# The maximum atomic spin moment and band gap of crystals that contain bromine

Here we have 10 crystals that contain bromine. For each one the table gives the maximum atomic spin moment and band gap. These are calculated values, from HSE06 runs in VASP. Keep in mind where the structures come from. They were relaxed earlier with PBE.

| crystal | structure | max. spin moment of an atom (μB) | band gap (eV) |
|---|---|---|---|
| K2OsBrF5 | I4mm | 1.647 | 0.000 |
| K2OsBrCl5 | I4mm | 1.577 | 0.000 |
| K2OsH5Br | I4mm | 1.321 | 1.725 |
| TiBrCl | P4/nmm | 1.744 | 3.338 |
| NiH4BrClO2 | Cm | 1.687 | 3.735 |
| LaCeBr6 | P-6 | 0.983 | 3.951 |
| CoH4BrClO2 | Cm | 2.707 | 4.139 |
| Cs3CoBr5 | I4/mcm | 2.621 | 4.175 |
| MnH4Br2O2 | C2/m | 4.595 | 4.451 |
| MnH4BrClO2 | Cm | 4.600 | 4.602 |

Which crystal has the largest maximum atomic spin moment? It is MnH4BrClO2, at 4.600 μB. The smallest belongs to LaCeBr6, at 0.983 μB. Now compare maximum atomic spin moment and band gap. Crystals with a larger maximum atomic spin moment mostly have a larger band gap as well. This is a tendency, not a strict rule. Here is a case that breaks the rule. K2OsBrF5 has a maximum atomic spin moment of 1.647 μB, LaCeBr6 one of 0.983 μB. So the maximum atomic spin moment is larger for K2OsBrF5. Its band gap is 0.000 eV, though, and that is smaller than 3.951 eV for LaCeBr6. The mean maximum atomic spin moment is 3.397 μB for the 4 crystals that contain oxygen. It is 1.649 μB for the others in the table.